## Crystals of three elements: calculated band gap and formation energy

The table lists the band gap and formation energy of 10 crystals of three elements, as calculated with PBE in Quantum ESPRESSO. The column of mean atomic mass requires no calculation, as it is determined by the formula.

```
crystal           band gap (eV)  formation energy (eV/atom)  mean atomic mass (u)
LaYO3 (P2_1/m)             4.01                      −3.435                    55
Na3Ag2F5 (Immm)            1.03                      −2.023                    38
YAl4N5 (Immm)              1.61                      −1.088                    27
Zn2HgO3 (Cm)               0.00                      −0.970                    63
ZnIn2Se4 (I-4)             0.96                      −0.598                    87
NbAlRu2 (P4/mmm)           0.00                      −0.575                    81
Rb3Au3Sb2 (R-3m)           1.23                      −0.464                   136
Ni8Si7Ge (R3)              0.00                      −0.349                    46
TaAl2Ni (I-4m2)            0.00                      −0.220                    73
CrPtAs (P-62m)             0.00                      −0.118                   107
```

The band gap broadly runs against the formation energy: where the formation energy is higher, the band gap is mostly smaller. An exception is found in Rb3Au3Sb2 and Zn2HgO3: although the formation energy of Rb3Au3Sb2 is higher (−0.464 eV/atom against −0.970 eV/atom), its band gap is larger than that of Zn2HgO3 (1.23 eV against 0.00 eV).